**Crystals of two elements and their density, density of states near the Fermi level and mean nearest-neighbour distance**

The density, density of states near the Fermi level and mean nearest-neighbour distance were calculated for 8 crystals of two elements. The method is MS2. The program is VASP 6.6.1. The mean atomic mass is not a calculated result. It follows from the formula.

| crystal | density (g/cm³) | DOS within 0.2 eV of the Fermi level (states/eV per atom) | mean nearest-neighbour distance (Å) | mean atomic mass (u) |
|---|---|---|---|---|
| TaMo (CsCl type) | 14.0 | 0.6 | 2.77 | 138 |
| HfO (P-62m) | 13.3 | 0.0 | 2.15 | 97 |
| V3Pb (Pm-3n) | 9.7 | 1.2 | 2.56 | 90 |
| NbSe (Pm-3m) | 6.7 | 0.6 | 2.51 | 86 |
| ZrZn2 (cubic Laves) | 7.6 | 1.3 | 2.73 | 74 |
| ZrO (P-62m) | 7.0 | 0.0 | 2.18 | 54 |
| TiO (P-62m) | 5.1 | 0.1 | 2.01 | 32 |
| Ca2N (R-3m) | 2.2 | 0.3 | 2.44 | 31 |

The mean density of states near the Fermi level is 0.0 states/eV per atom for the crystals that contain oxygen. There are 3 of them. The mean for all other crystals is 0.8 states/eV per atom. The mean nearest-neighbour distance and the density of states near the Fermi level tend to rise together. A larger mean nearest-neighbour distance mostly goes with a higher density of states near the Fermi level. One exception is TaMo. It has a larger mean nearest-neighbour distance than V3Pb (2.77 Å against 2.56 Å), but a lower density of states near the Fermi level (0.6 states/eV per atom against 1.2 states/eV per atom).